For 15 crystals that contain aluminium, we calculated densities with PBE, using VASP. The results are given in the following table. The mean atomic mass listed in the table is not a calculated result. It follows directly from the chemical formula.

| crystal | structure | density (g/cm³) | mean atomic mass (u) |
|---|---|---|---|
| Al2Ni | P-3m1 | 4.5 | 38 |
| AlTlCl3 | R-3c | 4.3 | 68 |
| Ga3AlAs4 | P-4m2 | 4.7 | 67 |
| BaAl2Os | R-3m | 6.4 | 95 |
| Ti3Al | R-3m | 4.3 | 43 |
| Al3CoNi2 | P4/mmm | 6.0 | 43 |
| Al4B3Sb | P-6m2 | 3.9 | 33 |
| Al5Ni | Cmmm | 3.6 | 32 |
| TaAlCl6 | R-3m | 4.2 | 53 |
| SrAlO | P4/mmm | 3.9 | 44 |
| AlHg | zinc blende | 6.6 | 114 |
| Al5GaN6 | P3m1 | 3.7 | 24 |
| Al7Co8 | Immm | 6.1 | 44 |
| Al6O | P-31m | 2.8 | 25 |
| AlB3P4 | Cm | 2.7 | 23 |

There is a general tendency for the mean atomic mass to be higher in crystals whose density is higher. Against this trend, Al2Ni has a higher density than SrAlO (4.5 g/cm³ versus 3.9 g/cm³), and still the mean atomic mass of Al2Ni is lower: 38 u against 44 u. Although the atoms of SrAlO are heavier than those of Al2Ni, SrAlO is the less dense of the two. This follows from the volume per atom, which is 18.7 Å³ for SrAlO and 13.9 Å³ for Al2Ni. Since density is mean atomic mass over volume per atom, the larger volume outweighs the heavier atoms. A further exception appears for Al3CoNi2 and AlTlCl3. Here Al3CoNi2 has a higher density, 6.0 g/cm³ compared with 4.3 g/cm³, but a mean atomic mass that is lower, 43 u compared with 68 u. AlTlCl3 has the heavier atoms, yet it is less dense than Al3CoNi2. The explanation is the volume per atom: 26.4 Å³ for AlTlCl3 and 12.0 Å³ for Al3CoNi2. Dividing mass by volume, the larger volume of AlTlCl3 gives it the lower density. At the upper end of the density column stands AlHg with 6.6 g/cm³. At the lower end stands AlB3P4 with 2.7 g/cm³.